## The effective electron mass and minimum direct gap of crystals that contain hafnium as calculated

Listed here are the effective electron mass and minimum direct gap of 16 crystals that contain hafnium, each value calculated with revTPSS in VASP 6.6.1. The structures used here were relaxed beforehand with PBEsol.

```
crystal           structure  electron mass (mₑ)  minimum direct gap (eV)
Sr2HfSnO6              I4/m                0.37                    4.364
ZrHfO4                 Pmmn                0.90                    4.349
Sr2ZrHfO6              I4/m                0.66                    4.058
Ca2ZrHfO6            P4/mmm                0.50                    3.901
Zr2HfTiO8               I-4                2.74                    3.637
HfSi2SnO8              P3m1                1.09                    3.299
SrHfAl2O6            P4/mmm                0.54                    2.804
Sr2HfPbO6              I4/m                0.40                    2.661
Ba2HfTiO6            P4/mmm                0.61                    2.526
ZrHfPb2O6              P4mm                0.31                    2.468
HfPbO3     cubic perovskite                0.26                    2.432
HfTi2SiO8              Pmm2                0.79                    2.189
HfZnCu2S4               I-4                0.56                    1.690
Hf2Si3C5                R3m                0.69                    1.183
Mg2ZrHfO6            P4/mmm                0.24                    1.136
HfWO5                Pmc2_1                1.79                    0.921
```

The effective electron mass and the minimum direct gap do not appear to be related in any clear way here. Of the crystals listed, Zr2HfTiO8 has the largest effective electron mass (2.74 mₑ) and Mg2ZrHfO6 the smallest effective electron mass (0.24 mₑ).